### Calculated change in volume per atom and distance to the site's neighbours of point defects in crystals that contain tantalum

For 11 point defects in crystals that contain tantalum, change in volume per atom and distance to the site's neighbours were computed. The method was r2SCAN, and the program was VASP. The table shows the results.

| crystal | crystal structure | defect | change in volume (%) | mean distance to neighbours (Å) |
|---|---|---|---|---|
| Ta5Ge3 | I4/mcm | 8.33% As | −0.1 | 2.80 |
| Ta2Nb4AsP5 | Imm2 | 12.5% Zr | 1.4 | 2.59 |
| ZrTaSi2 | R-3m | Ti-doped, cell of 28 atoms | −1.2 | 2.59 |
| Ta2AsP | Imm2 | 20% Si, −1% biaxial strain in the (001) plane | 0.2 | 2.57 |
| TaNbC2 | P-3m1 | Cl-doped, cell of 32 atoms | 3.6 | 2.55 |
| TaWO4 | Cmmm | 6.25% Br | 5.6 | 2.49 |
| Ta2Nb3VN6 | P3m1 | 16.7% O | 1.7 | 2.28 |
| Ta2NbN3 | P-6 | Bi-doped, cell of 36 atoms | 1.8 | 2.28 |
| Ta3NbC2 | P2/m | 12.5% B | 0.7 | 2.22 |
| TaNbO5 | Immm | Zr-doped, cell of 28 atoms | 1.6 | 2.09 |
| Na2TaZnO4 | P-6m2 | 6.25% N | −1.7 | 1.99 |

The distance to the site's neighbours is largest for Ta5Ge3 with 8.33% As (2.80 Å) and smallest for Na2TaZnO4 with 6.25% N (1.99 Å). The change in volume per atom and the distance to the site's neighbours show no clear relation in this table.